## Crystals of space group P1 that contain phosphorus and their calculated effective hole mass, band gap, mean nearest-neighbour distance and effective electron mass

Listed in this table are 17 crystals of space group P1 that contain phosphorus, together with their effective hole mass, band gap, mean nearest-neighbour distance and effective electron mass. All values were calculated with PBE using VASP 6.6.1. As a rule, PBE yields band gaps that are smaller than the measured ones.

\begin{tabular}{lrrrr}
\hline
crystal & hole mass (mₑ) & band gap (eV) & mean nearest-neighbour distance (Å) & electron mass (mₑ) \\
\hline
Al3InAs2P2 & 0.26 & 1.52 & 2.434 & 0.363 \\
Al3In3AsP5 & 0.29 & 1.41 & 2.433 & 0.151 \\
Al3GaIn2P2N4 & 0.69 & 1.38 & 2.048 & 0.157 \\
Al5In3As4P4 & 0.22 & 1.28 & 2.454 & 0.115 \\
Al4B2P5N & 0.44 & 1.11 & 1.945 & 0.471 \\
AlGa3In2AsP5 & 0.18 & 1.11 & 2.428 & 0.085 \\
Al5GaIn6As2P10 & 0.22 & 1.07 & 2.441 & 0.109 \\
ScAlGaBP4 & 0.76 & 0.85 & 2.206 & 0.441 \\
Ga5SbAsP3 & 0.13 & 0.80 & 2.425 & 0.055 \\
AlGaIn6P8 & 0.19 & 0.75 & 2.481 & 0.079 \\
AlGa3In2As3P3 & 0.13 & 0.71 & 2.448 & 0.053 \\
AlGa2In3AsP5 & 0.16 & 0.71 & 2.443 & 0.075 \\
AlIn5AsP5 & 0.17 & 0.70 & 2.503 & 0.060 \\
Li2AsPSe4 & 0.57 & 0.65 & 2.432 & 0.337 \\
AlIn3As2P2 & 0.11 & 0.49 & 2.498 & 0.041 \\
Ga5Sb2AsP2 & 0.07 & 0.37 & 2.461 & 0.029 \\
Ga4In4As3P5 & 0.07 & 0.30 & 2.470 & 0.029 \\
\hline
\end{tabular}

At the upper end of the range in mean nearest-neighbour distance stands AlIn5AsP5, with 2.503 Å. At the lower end stands Al4B2P5N, with 1.945 Å. The effective electron mass generally decreases as the mean nearest-neighbour distance increases. Where the mean nearest-neighbour distance is larger, the effective electron mass is for the most part smaller. Compare Al5In3As4P4 and Ga5SbAsP3: the mean nearest-neighbour distance is larger for Al5In3As4P4 (2.454 Å against 2.425 Å), whereas the effective electron mass of Al5In3As4P4 is larger (0.115 mₑ against 0.055 mₑ). This does not follow the tendency. With respect to mean nearest-neighbour distance, Al3InAs2P2 and AlGa3In2As3P3 are almost alike, at 2.434 Å and 2.448 Å. With respect to effective electron mass, they are not: 0.363 mₑ against 0.053 mₑ.